# Table of net spin moment per atom, volume per atom and formation energy for crystals of space group Cm that contain boron

The 6 crystals of space group Cm that contain boron in the table come with their net spin moment per atom, volume per atom and formation energy. These are PBEsol results from VASP.

| crystal | net moment per atom (μB) | volume per atom (Å³) | formation energy (eV/atom) |
|---|---|---|---|
| MnCoPt2B2 | 0.659 | 10.6 | -0.1655 |
| Fe2CoPdB2 | 0.892 | 9.5 | -0.1827 |
| FeCoB | 0.936 | 8.5 | -0.3470 |
| MnCoB | 0.675 | 8.5 | -0.3716 |
| FeNiB2 | 0.012 | 7.7 | -0.4143 |
| FeCo3B4 | 0.076 | 7.6 | -0.4518 |

A larger volume per atom mostly goes with a higher formation energy here.